Crystals that contain cobalt: volume per atom, minimum optical phonon frequency, maximum zone-centre phonon frequency without LO shift and formation energy

The table lists the volume per atom, minimum optical phonon frequency, maximum zone-centre phonon frequency without LO shift and formation energy of 9 crystals that contain cobalt, calculated with MACE-MPA-0 in MACE.

| crystal | structure | volume per atom (Å³) | min. optical phonon at Γ (cm⁻¹) | max. phonon at Γ, no LO shift (cm⁻¹) | formation energy (eV/atom) |
|---|---|---|---|---|---|
| ZrHfCoP | P2_1/m | 16.29 | 87.24 | 297 | -0.937 |
| CoGe2 | fluorite | 15.07 | 182.00 | 216 | -0.159 |
| CoPd3Si4 | Pm | 13.95 | 83.80 | 355 | -0.538 |
| Co3Ni2Si10 | Immm | 13.10 | 85.92 | 363 | -0.460 |
| Co3Pd | Pmmm | 12.24 | 120.64 | 218 | 0.058 |
| CoCu2 | CdI2 type | 11.56 | 94.82 | 214 | 0.104 |
| CoNiP2 | P4/mmm | 11.45 | -116.71 | 283 | -0.040 |
| FeCoNi2 | F-43m | 11.33 | 179.89 | 230 | 0.045 |
| FeCoNi | P3m1 | 11.31 | 94.49 | 222 | 0.026 |

Of all crystals listed, CoCu2 has the highest formation energy (0.104 eV/atom), while ZrHfCoP has the lowest formation energy (-0.937 eV/atom). In most cases, the crystals with the higher maximum zone-centre phonon frequency without LO shift have the lower formation energy.

A departure from this pattern appears for FeCoNi2 and CoGe2. The maximum zone-centre phonon frequency without LO shift is higher for FeCoNi2 (230 cm⁻¹) than for CoGe2 (216 cm⁻¹), yet the formation energy is higher for FeCoNi2 (0.045 eV/atom) than for CoGe2 (-0.159 eV/atom). Co3Ni2Si10 and ZrHfCoP likewise run against the tendency. With 363 cm⁻¹, Co3Ni2Si10 has a higher maximum zone-centre phonon frequency without LO shift than ZrHfCoP, which has 297 cm⁻¹. Nevertheless, the formation energy of Co3Ni2Si10 is higher: -0.460 eV/atom versus -0.937 eV/atom. A negative value in the phonon table stands for an imaginary frequency. Such a mode signals that this form of the structure is not stable.